# Calculated degree of spin polarisation near the Fermi level, density and mean nearest-neighbour distance for crystals of space group I-4m2

For each of 10 crystals of space group I-4m2, the table gives the degree of spin polarisation near the Fermi level, density and mean nearest-neighbour distance as calculated with PBEsol in GPAW. Whether each of these crystals can actually be made is not settled by such calculations. Some are known only on paper.

| crystal | degree of spin polarisation (%) | density (g/cm³) | mean nearest-neighbour distance (Å) |
|---|---|---|---|
| BaNbMnBi2 | 40 | 8.65 | 2.9606 |
| BaNbMnSb2 | 29 | 6.88 | 2.8799 |
| BaNbMnAs2 | 25 | 6.65 | 2.7079 |
| RbNaCuBr4 | 12 | 3.29 | 2.6223 |
| BaNbMnP2 | 25 | 5.72 | 2.6146 |
| RbMn2AsSe | 23 | 4.29 | 2.5802 |
| LaCoPtSi2 | 16 | 8.85 | 2.5501 |
| CsCoCuS2 | 51 | 5.23 | 2.5347 |
| CaMnFeP2 | 27 | 4.97 | 2.3667 |
| HfVO4 | 95 | 6.56 | 1.9547 |

The density does not follow the degree of spin polarisation near the Fermi level in any clear way here. The degree of spin polarisation near the Fermi level of HfVO4 is the highest in the table, at 95 %, and that of RbNaCuBr4 the lowest, at 12 %.